Table of formation energy, Poisson's ratio, Young's modulus and longitudinal speed of sound for crystals of four elements

The table below lists the formation energy, Poisson's ratio, Young's modulus and longitudinal speed of sound of 8 crystals of four elements, calculated with BLYP in SIESTA.

```
crystal      structure  formation energy (eV/atom)  Poisson's ratio  Young's modulus (GPa)  longitudinal speed of sound (km/s)
AlB2PN2           P3m1                      −0.778             0.26                 257.81                               10.36
LaGa2BiO6           R3                      −2.035             0.28                 138.05                                4.86
ScGa2BiO6           R3                      −2.023             0.31                 118.98                                5.02
SrCa3Hg2Sn2      P-4m2                      −0.703             0.21                  56.86                                3.36
Sr3CaHg2Sn2      P-4m2                      −0.726             0.22                  54.89                                3.28
Na2Li4HgPb      P4/mmm                      −0.322             0.31                  26.33                                2.80
CsRbSiF6         F-43m                      −3.248             0.35                  17.09                                2.81
CsRbGeF6         F-43m                      −2.836             0.36                  11.88                                2.33
```

The highest Young's modulus in the table belongs to AlB2PN2 and the lowest Young's modulus to CsRbGeF6. Crystals with a higher Young's modulus tend to have a higher longitudinal speed of sound as well. Not every pair fits. Take LaGa2BiO6 (Young's modulus 138.05 GPa, longitudinal speed of sound 4.86 km/s) and ScGa2BiO6 (Young's modulus 118.98 GPa, longitudinal speed of sound 5.02 km/s): LaGa2BiO6 has the higher Young's modulus, yet its longitudinal speed of sound is lower.